Computed substitution energy and distance to the site's neighbours for a set of gallium-doped crystals

Listed below are 9 gallium-doped crystals and their substitution energy and distance to the site's neighbours, each computed in SevenNet with SevenNet-l3i5.

| crystal | crystal structure | defect | substitution energy (eV) | mean distance to neighbours (Å) |
|---|---|---|---|---|
| Al4AsP3 | R3m | Ga-doped, cell of 32 atoms | 0.45 | 2.4095 |
| Sc3Ta3Al2N2 | Amm2 | Ga-doped, cell of 30 atoms | -0.35 | 2.9986 |
| Mg4ZnO5 | R-3m | Ga-doped, cell of 40 atoms | 1.27 | 2.1611 |
| AlFeCo2 | Heusler | Ga-doped, cell of 32 atoms | 0.60 | 2.4794 |
| Si11Ge5 | Pm | Ga-doped, cell of 32 atoms | 0.13 | 2.4408 |
| ZrHfSi2 | Amm2 | Ga-doped, cell of 24 atoms | 0.38 | 2.7486 |
| HfGeO4 | P6_3mc | Ga-doped, cell of 36 atoms | 1.34 | 1.8398 |
| SiGe3O8 | R-3 | Ga-doped, cell of 24 atoms | 0.50 | 2.0391 |
| SrSi2 | P4_332 | Ga-doped, cell of 24 atoms | -0.22 | 2.4855 |

In general, the substitution energy is lower where the distance to the site's neighbours is larger. This does not hold for Ga-doped AlFeCo2 compared with Ga-doped Al4AsP3. With a larger distance to the site's neighbours, 2.4794 Å versus 2.4095 Å, Ga-doped AlFeCo2 nonetheless has a higher substitution energy, 0.60 eV versus 0.45 eV. The smallest distance to the site's neighbours was calculated for Ga-doped HfGeO4, 1.8398 Å, whereas Ga-doped Sc3Ta3Al2N2 reaches the largest distance to the site's neighbours in the set, 2.9986 Å.

The defect energies are for neutral defects, with atoms exchanged with the pure elements.